I ran 6 manganese-doped crystals that contain oxygen through the unnamed plane-wave code at the PBE level. The table gives their substitution energy and distance to the site's neighbours.

```
crystal	crystal structure	defect	substitution energy (eV)	mean distance to neighbours (Å)
ScBiO3	R3c	Mn-doped, cell of 30 atoms	5.0	2.08
Sr3LiSbO6	R-3c	Mn-doped, cell of 44 atoms	3.4	2.30
ZnSb2O4	P4_2/mbc	Mn-doped, cell of 28 atoms	0.0	2.17
Cu2O	Pn-3m	Mn-doped, cell of 48 atoms	-0.1	1.90
GaCuSiO4	Cc	Mn-doped, cell of 42 atoms	-1.1	2.05
ZnCuO2	P-4m2	Mn-doped, cell of 32 atoms	-1.4	1.73
```

If you sort by substitution energy, the distance to the site's neighbours mostly rises along with it. A higher substitution energy tends to mean a larger distance to the site's neighbours. It doesn't hold for every pair. Mn-doped ScBiO3 has a substitution energy of 5.0 eV and Mn-doped Sr3LiSbO6 one of 3.4 eV. Still, the distance to the site's neighbours of Mn-doped ScBiO3 (2.08 Å) is smaller than that of Mn-doped Sr3LiSbO6 (2.30 Å).

The defect energies assume neutral defects. Atoms are exchanged with the pure elements.